I ran PBEsol calculations in VASP 6.6.1 for 10 crystals that contain oxygen, and the table collects their static permittivity, band gap and effective electron mass.

| crystal | static relative permittivity | band gap (eV) | electron mass (mₑ) |
|---|---|---|---|
| HfTiCd2O6 (R3) | 39.2 | 2.445 | 0.44 |
| SnSiO4 (I-4m2) | 22.3 | 1.981 | 0.30 |
| HfSnO4 (Pmmm) | 18.1 | 1.975 | 0.31 |
| Mg2ZnO3 (Immm) | 13.7 | 2.791 | 0.29 |
| Zn4SiGeO8 (P3m1) | 13.2 | 1.878 | 0.28 |
| MgVAsO6 (Cm) | 12.6 | 2.193 | 2.89 |
| Hf2In2O7 (C2/m) | 11.5 | 2.615 | 0.46 |
| SrSnO3 (R-3) | 10.9 | 2.807 | 0.35 |
| YHf2InO7 (C2) | 10.5 | 3.426 | 0.55 |
| LiAlO2 (Pna2_1) | 6.1 | 4.927 | 0.46 |

As a rule, the higher the static permittivity, the smaller the band gap, although the trend is not strict. HfTiCd2O6 does not fit the trend. Compared with Zn4SiGeO8, its static permittivity is higher (39.2 against 13.2), while its band gap is larger (2.445 eV against 1.878 eV). A further case is Mg2ZnO3 compared with MgVAsO6. Its static permittivity is higher (13.7 versus 12.6), and still the band gap comes out larger for Mg2ZnO3, at 2.791 eV against 2.193 eV for MgVAsO6. The highest static permittivity in the table belongs to HfTiCd2O6 (39.2), the lowest to LiAlO2 (6.1).